### Calculated volume per atom, density and formation energy of crystals that contain antimony

Calculations with MACE-MPA-0 in MACE give the volume per atom, density and formation energy of the 12 crystals that contain antimony listed in the table below. The mean atomic mass in the table is not a result of the calculations. It follows directly from the formula.

```
crystal,structure,volume per atom (Å³),mean atomic mass (u),density (g/cm³),formation energy (eV/atom)
AlGa2In2Sb2As3,Cm,28.236,86.4,5.1,-0.24
Al2In2Sb3As,Amm2,31.141,90.5,4.8,-0.17
Mg14GaSb,P-6m2,22.466,33.2,2.5,-0.05
SrTaZn4Sb4,P2/m,23.025,101.7,7.3,-0.10
LaYCu2Sb4,P4mm,24.173,105.2,7.2,-0.68
BaNiCuSb2,I-4m2,23.832,100.6,7.0,-0.47
Al2SbP3,P3m1,23.441,44.8,3.2,-0.27
AlBSbAs,R3m,21.001,58.6,4.6,0.04
InCoAgSb,Pmn2_1,20.220,100.8,8.3,0.09
K2Ca2SbAs,P4mm,35.540,59.2,2.8,-0.83
InSb3Se2O4,Amm2,17.124,70.2,6.8,-1.03
Zn2Ge2Sb3P,C2,26.744,84.0,5.2,-0.04
```

As a broad tendency, the crystals with the higher mean atomic mass are also those with the higher density, but the tendency admits exceptions. The tendency does not hold for Al2In2Sb3As and InSb3Se2O4. Here the crystal with the higher mean atomic mass, Al2In2Sb3As (90.5 u against 70.2 u), has the lower density: 4.8 g/cm³ against 6.8 g/cm³. The lower density of Al2In2Sb3As compared with InSb3Se2O4 comes from the space its atoms occupy. The volume per atom is 31.141 Å³ for Al2In2Sb3As and 17.124 Å³ for InSb3Se2O4, and this outweighs the heavier atoms of Al2In2Sb3As, since density is mean atomic mass over volume per atom. LaYCu2Sb4 and InCoAgSb also do not follow the tendency. With 105.2 u, the mean atomic mass of LaYCu2Sb4 is higher than the 100.8 u of InCoAgSb, while the density of LaYCu2Sb4, 7.2 g/cm³, is lower than that of InCoAgSb, 8.3 g/cm³. Density is the mean atomic mass divided by the volume per atom. The atoms of LaYCu2Sb4 are heavier than those of InCoAgSb, but they also occupy more room, 24.173 Å³ against 20.220 Å³, and by enough to make LaYCu2Sb4 the less dense crystal. The density spans a range from 2.5 g/cm³ for Mg14GaSb up to 8.3 g/cm³ for InCoAgSb.